For 9 crystals of space group P4/mcc, the table gives the volume per atom, density and effective electron mass as calculated with PBEsol in VASP.

| crystal | volume per atom (Å³) | density (g/cm³) | electron mass (mₑ) |
|---|---|---|---|
| Sr2TaGaO6 | 12.30 | 7.0 | 1.2 |
| Sr2TaAlO6 | 11.87 | 6.7 | 0.8 |
| Sr2HfTiO6 | 12.64 | 6.5 | 0.8 |
| Sr2ZrTiO6 | 12.79 | 5.3 | 0.8 |
| La2ScAlO6 | 11.88 | 6.2 | 0.7 |
| Sr2ZrHfO6 | 13.59 | 6.6 | 0.7 |
| La2AlGaO6 | 11.22 | 7.0 | 0.6 |
| Sr2HfSnO6 | 13.35 | 7.1 | 0.4 |
| Sr2GaSbO6 | 12.33 | 6.2 | 0.3 |

The density ranges from 5.3 g/cm³ for Sr2ZrTiO6 to 7.1 g/cm³ for Sr2HfSnO6. The volume per atom and the density show no clear relation in this table. Densities were obtained by dividing the mean atomic mass (u) by the volume per atom (Å³) and multiplying by 1.6605 to convert to g/cm³.